### Crystals of four elements: volume per atom, density and formation energy

For 7 crystals of four elements, the table gives the volume per atom, density and formation energy as calculated with WC in SIESTA 5.4.2. The formula gives the mean atomic mass, so no calculation enters it.

| crystal | structure | volume per atom (Å³) | mean atomic mass (u) | density (g/cm³) | formation energy (eV/atom) |
|---|---|---|---|---|---|
| InNi2AgSb | P3m1 | 16.97 | 92.4 | 9.04 | -0.058 |
| BaTi2PbO6 | Amm2 | 12.62 | 53.6 | 7.06 | -2.908 |
| ScGaBi2O6 | R3 | 12.85 | 62.9 | 8.12 | -2.015 |
| Cu2HgGeS4 | I-42m | 19.81 | 66.1 | 5.54 | -0.354 |
| Sr3HfTi2O9 | P-3m1 | 12.43 | 45.4 | 6.07 | -3.539 |
| CuAgPtSn | F-43m | 16.15 | 121.3 | 12.47 | -0.124 |
| La2NiSiTe6 | P4/mmm | 28.21 | 113.0 | 6.65 | -0.498 |

Of all crystals in the table, InNi2AgSb has the highest formation energy (-0.058 eV/atom) and Sr3HfTi2O9 the lowest (-3.539 eV/atom). As a rule, where the formation energy is higher, the mean atomic mass is higher too. The tendency does not hold for InNi2AgSb and CuAgPtSn. With -0.058 eV/atom against -0.124 eV/atom, InNi2AgSb has the higher formation energy, yet its mean atomic mass (92.4 u) is lower than that of CuAgPtSn (121.3 u). For the 3 crystals that contain oxygen, the mean formation energy is -2.821 eV/atom. For all others it is -0.259 eV/atom.